Listed below are 12 crystals of space group I4_1/amd together with their volume per atom, net spin moment per atom outside the frozen 4f shells and formation energy, as obtained from calculations with PBE in VASP 6.6.1.

| crystal | volume per atom (Å³) | net moment per atom, without frozen 4f (μB) | formation energy (eV/atom) |
|---|---|---|---|
| TmVSi2 | 17.09 | 0.000 | -0.538 |
| DyNi9Si2 | 12.18 | 0.000 | -0.486 |
| DyNi9P2 | 11.97 | 0.000 | -0.457 |
| HoCo8NiSi2 | 12.10 | 0.676 | -0.341 |
| DyCo8NiSi2 | 12.13 | 0.676 | -0.340 |
| ErNi9Ge2 | 12.63 | 0.000 | -0.339 |
| ErCo9Si2 | 12.08 | 0.775 | -0.321 |
| SmCo9Si2 | 12.29 | 0.773 | -0.299 |
| SmGa2Co8Ni | 12.97 | 0.845 | -0.141 |
| ErFe9Ge2 | 13.33 | 1.551 | -0.119 |
| TmFe8CoGe2 | 13.26 | 1.487 | -0.117 |
| HoCoNi8Pb2 | 14.51 | 0.147 | 0.081 |

Ordering the crystals by net spin moment per atom outside the frozen 4f shells shows that the formation energy mostly follows. Those with a larger net spin moment per atom outside the frozen 4f shells usually have a higher formation energy. Against this tendency, ErCo9Si2 has a larger net spin moment per atom outside the frozen 4f shells than HoCoNi8Pb2 (0.775 μB and 0.147 μB) but a lower formation energy (-0.321 eV/atom and 0.081 eV/atom).

For the rest of the table the mean formation energy is -0.182 eV/atom, whereas for the 6 crystals that contain silicon it is -0.388 eV/atom. The crystals HoCoNi8Pb2 and TmVSi2 mark the two ends of the range in formation energy, with 0.081 eV/atom and -0.538 eV/atom, respectively.